Below, the transverse speed of sound, Young's modulus, mean nearest-neighbour distance and elastic constant C12 of 10 crystals that contain tungsten are shown. These values were obtained from CHGNet 0.3.0 calculations in the chgnet package.

```
crystal	structure	transverse speed of sound (km/s)	Young's modulus (GPa)	mean nearest-neighbour distance (Å)	C12 (GPa)
Ti3WPb3O12	R3	1.1	19.90	1.9173	34
WSi2	P6_222	1.4	53.99	2.5583	117
CsYWMoO8	P3m1	1.4	20.30	1.9681	24
WSi2	P6_422	1.5	65.66	2.5594	119
WP	WC type	1.6	94.75	2.4614	154
W3Mo	P4/mmm	1.9	162.86	2.7570	263
WC	WC type	2.0	173.59	2.2144	153
WN	WC type	2.1	202.21	2.2089	265
WSiO4	P-42_1m	3.2	211.48	1.8315	198
CrWO6	Fm-3m	3.5	170.17	1.8331	88
```

At the top of the range in elastic constant C12 stands WN, with 265 GPa. At the bottom stands CsYWMoO8, with 24 GPa. Crystals with a higher elastic constant C12 mostly have a higher Young's modulus as well. This is a tendency, not a strict rule. Against this tendency, the Young's modulus of WSi2 (P6_422) (65.66 GPa) is lower than that of CrWO6 (170.17 GPa), although WSi2 (P6_422) has a higher elastic constant C12 (119 GPa against 88 GPa).